### Calculated minimum direct gaps of crystals of space group P-6m2

The minimum direct gaps below were calculated for 7 crystals of space group P-6m2 with G0W0@PBE, using VASP. Structural relaxation used a different method, r2SCAN+rVV10. The mean atomic mass is not a calculated result. It follows from the formula.

| crystal | mean atomic mass (u) | minimum direct gap (eV) |
|---|---|---|
| GeSiC2 | 31 | 2.22 |
| Ga2SeS | 63 | 2.23 |
| ScPbSbBr2 | 107 | 1.39 |
| SiSnC2 | 43 | 1.10 |
| GaBN2 | 27 | 3.14 |
| BN | 12 | 6.12 |
| ScPbPBr2 | 89 | 1.61 |

A larger minimum direct gap tends to go with a lower mean atomic mass. ScPbPBr2 and SiSnC2 break the pattern. The minimum direct gap of ScPbPBr2 is larger (1.61 eV against 1.10 eV), but its mean atomic mass is higher (89 u against 43 u). The minimum direct gap is largest for BN, at 6.12 eV, and smallest for SiSnC2, at 1.10 eV.